Using GPAW 26.7.0 with PBEsol, the density of states near the Fermi level and defect formation energy were calculated for 11 cobalt vacancies. The table below shows what came out.

\begin{tabular}{lrrrr}
\hline
crystal & crystal structure & defect & DOS within 0.4 eV of the Fermi level (states/eV per atom) & defect formation energy (eV) \\
\hline
Co2NiSi6 & P-3m1 & Co vacancy, cell of 35 atoms & 0.2 & 2.7 \\
CoNiSi4 & R-3m & Co vacancy, cell of 23 atoms & 0.2 & 3.1 \\
Al5Co2 & P6\_3/mmc & Co vacancy (12-fold site), cell of 27 atoms & 0.3 & 0.7 \\
CoNiGe4 & R-3m & Co vacancy, cell of 23 atoms & 0.4 & 1.5 \\
Hf4Co7Ge6 & Im-3m & Co vacancy (4-fold site), cell of 33 atoms & 0.5 & 1.8 \\
Zr6Al16Co7 & Fm-3m & Co vacancy (site 1 of 2), cell of 28 atoms & 0.7 & 1.8 \\
TaCo2Ru & P4/mmm & Co vacancy, cell of 31 atoms & 1.1 & 2.4 \\
TaNbCo6 & P-6m2 & Co vacancy (site 1 of 2), cell of 23 atoms & 1.1 & 2.1 \\
ScZrCo4 & F-43m & Co vacancy, cell of 23 atoms & 1.2 & 2.4 \\
TaNbCo4 & F-43m & Co vacancy, cell of 23 atoms & 1.5 & 2.3 \\
HfCo4Mo & F-43m & Co vacancy, cell of 23 atoms & 1.5 & 1.9 \\
\hline
\end{tabular}

The defect formation energy spans a range from 0.7 eV for the Co vacancy in Al5Co2 up to 3.1 eV for the Co vacancy in CoNiSi4. These are the lowest and highest values in the table. If we compare the density of states near the Fermi level with the defect formation energy, no clear pattern appears. Knowing one of them here does not tell us much about the other. All defects in this section are neutral. Their energies refer to atoms being exchanged with the pure elements.